### Crystals of space group Amm2 that contain oxygen: mean nearest-neighbour distance, band gap and lattice parameter b

Calculations with AM05 in SIESTA gave the mean nearest-neighbour distance, band gap and lattice parameter b listed here for 9 crystals of space group Amm2 that contain oxygen.

| crystal | mean nearest-neighbour distance (Å) | band gap (eV) | b (Å) |
|---|---|---|---|
| Li2TaNbO6 | 1.9012 | 3.3 | 6.633 |
| CaTiO3 | 1.9768 | 2.2 | 5.439 |
| ZrHfTi2O8 | 1.9805 | 2.4 | 6.960 |
| ZrHf2TiO8 | 2.0006 | 2.8 | 7.045 |
| BaCaTi2O6 | 2.0282 | 2.1 | 5.568 |
| ZrHf3O8 | 2.0610 | 4.3 | 7.138 |
| BaTiO3 | 2.0674 | 2.1 | 5.689 |
| SrTiO3 | 2.0779 | 1.9 | 5.522 |
| RbNbO3 | 2.0856 | 2.0 | 5.804 |

The lattice parameter b and the band gap tend to rise together: a larger lattice parameter b usually goes with a larger band gap. Compare RbNbO3 and CaTiO3: the lattice parameter b is 5.804 Å for RbNbO3 and 5.439 Å for CaTiO3, while the band gap is 2.0 eV and 2.2 eV. So the crystal with the larger lattice parameter b here has the smaller band gap.

The series CaTiO3 2.2 eV, SrTiO3 1.9 eV, BaTiO3 2.1 eV shows no consistent rise or fall in the band gap down the group. Of the crystals, 6 contain titanium. Their mean band gap is 2.2 eV, compared with 3.2 eV for the remainder. The largest band gap in the table belongs to ZrHf3O8, at 4.3 eV, and the smallest to SrTiO3, at 1.9 eV.

Band gaps from AM05 are usually smaller than measured values.